### Results for crystals of two elements: minimum optical phonon frequencies

This table collects 13 crystals of two elements. Their minimum optical phonon frequencies were calculated with VASP 6.6.1 at the PBEsol level. Keep in mind that the mean atomic mass comes from the chemical formula, not from the calculations.

```
crystal             mean atomic mass (u)  min. optical phonon at Γ (cm⁻¹)
NbH2 (fluorite)                       32                          1117.54
YH2 (fluorite)                        30                           947.47
SnC7 (P-43m)                          25                           303.79
MgH2 (Pa-3)                            9                           132.46
BeS2 (Cccm)                           24                           119.97
ZrGa3 (Cu3Au type)                    75                           117.91
TaAl2 (P6/mmm)                        78                           111.04
Ta2Nb (P-3m1)                        152                            96.51
Nb3V (Pmma)                           82                            72.87
Au3Bi (Fm-3m)                        200                            57.81
ZrSe2 (Pca2_1)                        83                            57.25
Si7Pb (Amm2)                          50                            33.41
SnSb (P6/mmm)                        120                            18.03
```

Looking at minimum optical phonon frequency and mean atomic mass side by side, most crystals with a higher minimum optical phonon frequency show a lower mean atomic mass. The trend does not hold for Ta2Nb and Si7Pb. Ta2Nb has a higher minimum optical phonon frequency than Si7Pb (96.51 cm⁻¹ and 33.41 cm⁻¹). Its mean atomic mass of 152 u is still higher than the 50 u of Si7Pb. Of the crystals in the table, 3 contain hydrogen. Their mean minimum optical phonon frequency is 732.49 cm⁻¹, while the rest average 98.86 cm⁻¹.